# Comparing crystals that contain zinc by electronic permittivity and maximum zone-centre phonon frequency without LO shift

Here we collect 11 crystals that contain zinc and their electronic permittivity and maximum zone-centre phonon frequency without LO shift. Every value was calculated with r2SCAN, using the unnamed plane-wave code.

<table>
<tr><th>crystal</th><th>electronic relative permittivity</th><th>max. phonon at Γ, no LO shift (cm⁻¹)</th></tr>
<tr><td>Y3ZnTlP4 (P-43m)</td><td>7.72</td><td>307.5</td></tr>
<tr><td>Zn5CdTe6 (P31m)</td><td>7.62</td><td>182.5</td></tr>
<tr><td>Zn2GaCuS4 (I-42m)</td><td>6.29</td><td>354.1</td></tr>
<tr><td>ZnCd3Se2S2 (Cmm2)</td><td>6.03</td><td>277.3</td></tr>
<tr><td>ZnSe (P4_2/mnm)</td><td>6.03</td><td>228.6</td></tr>
<tr><td>Zn8Se3S5 (P3m1)</td><td>5.78</td><td>336.9</td></tr>
<tr><td>Zn4SeS3 (P-43m)</td><td>5.67</td><td>311.9</td></tr>
<tr><td>Zn4SeS3 (Pm)</td><td>5.62</td><td>334.2</td></tr>
<tr><td>ZrZnO3 (R-3)</td><td>4.52</td><td>656.1</td></tr>
<tr><td>HfZn2SnO6 (R3)</td><td>4.30</td><td>659.9</td></tr>
<tr><td>MgZnO2 (P-4m2)</td><td>3.44</td><td>541.2</td></tr>
</table>

The maximum zone-centre phonon frequency without LO shift ranges from 182.5 cm⁻¹ for Zn5CdTe6 up to 659.9 cm⁻¹ for HfZn2SnO6. There is a rough trend that the maximum zone-centre phonon frequency without LO shift is lower where the electronic permittivity is higher. Zn2GaCuS4 and Zn4SeS3 (P-43m) go the other way. Although the electronic permittivity of Zn2GaCuS4 (6.29) is higher than that of Zn4SeS3 (P-43m) (5.67), the maximum zone-centre phonon frequency without LO shift of Zn2GaCuS4 (354.1 cm⁻¹) is higher than that of Zn4SeS3 (P-43m) (311.9 cm⁻¹). Crystals that contain oxygen (3 of them) have a mean maximum zone-centre phonon frequency without LO shift of 619.1 cm⁻¹, compared with 291.6 cm⁻¹ for the others.